## Computed effective electron mass, band gap and effective hole mass of crystals that contain lithium

Calculations with revPBE in SIESTA 5.4.2 supply the effective electron mass, band gap and effective hole mass of 7 crystals that contain lithium, and the table collects the results. The structures used here were not relaxed with the same method but had been relaxed beforehand with PBE.

```
crystal            electron mass (mₑ)  band gap (eV)  hole mass (mₑ)
NaLiTa2O6 (R3)                  0.894            3.3           2.574
NaLiNb2O6 (R3)                  1.549            3.2           2.857
NaLiTaNbO6 (R3)                 1.387            3.2           3.211
Li2TaNbO6 (R-3)                 0.617            2.7           1.886
Li2WGeO6 (R-3)                  0.830            2.6           2.268
LiGaSe2 (Ama2)                  0.161            0.5           0.652
Li2NbCr3O8 (R-3m)               0.958            0.5           2.124
```

- The effective electron mass ranges from 0.161 mₑ for LiGaSe2 up to 1.549 mₑ for NaLiNb2O6, so these two crystals mark the smallest and the largest effective electron mass in the table.
- If we order the crystals by effective electron mass, we see that those with a larger effective electron mass mostly also have a larger effective hole mass, though not in every case.
- A counterexample is provided by NaLiNb2O6, whose effective electron mass of 1.549 mₑ is larger than the 1.387 mₑ of NaLiTaNbO6, while its effective hole mass (2.857 mₑ) is nevertheless smaller than the 3.211 mₑ of NaLiTaNbO6.
- A mean effective electron mass of 1.277 mₑ is found for the 3 crystals that contain sodium, against 0.641 mₑ for all the rest.

A calculation of this sort does not establish that a crystal can be made, and some of the crystals considered here exist only on paper.